Listed below are the volume per atom, effective electron mass and Debye temperature of 12 crystals that contain vanadium, as calculated with PBEsol in GPAW 26.7.0. Of the listed quantities, only the mean atomic mass is not a calculated result, since the formula fixes it.

\begin{tabular}{lrrrr}
\hline
crystal & mean atomic mass (u) & volume per atom (Å³) & electron mass (mₑ) & elastic Debye temperature (K) \\
\hline
VGaC2 (R3m) & 36.2 & 12.08 & 0.63 & 498.47 \\
Lu2VPO8 (I-4m2) & 46.7 & 12.11 & 1.75 & 448.87 \\
Lu2VAsO8 (I-4m2) & 50.3 & 12.67 & 2.14 & 428.25 \\
V2ZnCdO7 (C2) & 35.6 & 12.87 & 1.85 & 329.20 \\
LuYV2O8 (I-4m2) & 41.1 & 12.87 & 1.09 & 449.91 \\
VCoSi (half-Heusler) & 46.0 & 12.95 & 0.34 & 615.82 \\
Y2VAsO8 (I-4m2) & 36.0 & 13.08 & 2.13 & 487.63 \\
VInC2 (R3m) & 47.4 & 13.63 & 0.72 & 399.68 \\
LaLuV2O8 (I-4m2) & 45.3 & 13.80 & 1.15 & 393.03 \\
YVPb2O6 (Amm2) & 65.0 & 15.25 & 1.16 & 233.69 \\
VBS4 (I-4) & 31.7 & 19.31 & 0.73 & 254.71 \\
Li2VCuS4 (P-42m) & 32.1 & 23.34 & 2.02 & 225.48 \\
\hline
\end{tabular}

The highest Debye temperature in the table belongs to VCoSi, at 615.82 K, and the lowest to Li2VCuS4, at 225.48 K. Crystals with a larger volume per atom mostly have a lower Debye temperature, though not every pair follows this. Against this tendency, VCoSi has a larger volume per atom than Lu2VPO8 (12.95 Å³ against 12.11 Å³) but a higher Debye temperature (615.82 K against 448.87 K). In the comparison of Y2VAsO8 with Lu2VAsO8, the tendency breaks down as well. The volume per atom is larger for Y2VAsO8 (13.08 Å³) than for Lu2VAsO8 (12.67 Å³), but the Debye temperature of Y2VAsO8, 487.63 K, is higher than the 428.25 K found for Lu2VAsO8.